The table holds calculated net spin moment per atom outside the frozen 4f shells, formation energy and volume per atom of 14 crystals that contain samarium. Method: PBE+U. Program: VASP. The mean atomic mass follows directly from the formula. It was not calculated.

```
crystal              net moment per atom, without frozen 4f (μB)  formation energy (eV/atom)  volume per atom (Å³)  mean atomic mass (u)
Sm5Eu4Ga4 (I4/m)                                            2.24                       −0.34                 30.16                 126.0
SmGd2Rh9 (R-3m)                                             1.14                       −0.52                 17.75                 115.9
Sm2EuSe4 (I-42d)                                            1.00                       −2.20                 25.75                 109.8
SmGdSe3 (Pnma)                                              1.40                       −2.15                 25.89                 108.9
SmGd2Fe6Ni3 (R-3m)                                          0.05                       −0.11                 15.48                  81.3
Sm3FeO6 (Cmc2_1)                                            0.50                       −3.35                 14.63                  60.3
SrSm3Ni2O8 (Amm2)                                           0.21                       −2.84                 12.70                  56.0
SrSmNiO4 (Cmcm)                                             0.14                       −2.63                 12.80                  51.5
Sm2CoNiO6 (P2_1/c)                                          0.30                       −2.58                 11.29                  51.4
Ba2Sm2Fe4O11 (Cmmm)                                         0.00                       −2.59                 12.98                  51.3
Sr2SmFeO5 (Cmc2_1)                                          0.56                       −2.94                 16.65                  51.3
Sm2MnNiO6 (P2_1/c)                                          0.50                       −2.82                 11.56                  51.0
SmVO3 (Pnma)                                                0.00                       −3.26                 12.08                  49.9
Ca3SmMn4O12 (Pm)                                            0.65                       −2.65                 11.13                  34.1
```

SmGd2Fe6Ni3 has the highest formation energy in the table, −0.11 eV/atom. The lowest formation energy belongs to Sm3FeO6, with −3.35 eV/atom. Crystals with a higher formation energy mostly have a higher mean atomic mass as well.

Compare Ca3SmMn4O12 and Sm3FeO6. For Ca3SmMn4O12, the formation energy is −2.65 eV/atom, for Sm3FeO6 it is −3.35 eV/atom. So the formation energy of Ca3SmMn4O12 is higher. But the mean atomic mass of Ca3SmMn4O12, 34.1 u, is lower than that of Sm3FeO6, 60.3 u. Ba2Sm2Fe4O11 and SrSm3Ni2O8 form a further exception. Ba2Sm2Fe4O11 has the higher formation energy (−2.59 eV/atom, with −2.84 eV/atom for SrSm3Ni2O8). Its mean atomic mass is nevertheless lower (51.3 u, with 56.0 u for SrSm3Ni2O8). Of the crystals in the table, 9 contain oxygen. Mean formation energy of this group: −2.85 eV/atom. Mean formation energy of the others: −1.06 eV/atom.